Each row is one of 7 crystals of space group P6_3mc that contain sulfur, with its calculated elastic constant C13, formation energy and bulk modulus. The method was PET-OMAD-S, and the program was UPET 0.3.1.

| crystal | C13 (GPa) | formation energy (eV/atom) | bulk modulus (GPa) |
|---|---|---|---|
| HgS | 43.88 | -0.19 | 58.72 |
| CdHgS2 | 42.77 | -0.41 | 59.55 |
| ZnHgS2 | 46.12 | -0.47 | 65.32 |
| BeHgS2 | 47.92 | -0.52 | 68.39 |
| MgHgS2 | 40.69 | -0.80 | 57.17 |
| ZnS | 43.62 | -0.83 | 75.97 |
| Li6ZnS4 | 20.35 | -1.22 | 39.61 |

Sort the rows by elastic constant C13, and the bulk modulus mostly rises along with it. One exception is ZnHgS2. Its elastic constant C13 is higher than that of ZnS, 46.12 GPa against 43.62 GPa. Yet its bulk modulus is lower, 65.32 GPa against 75.97 GPa.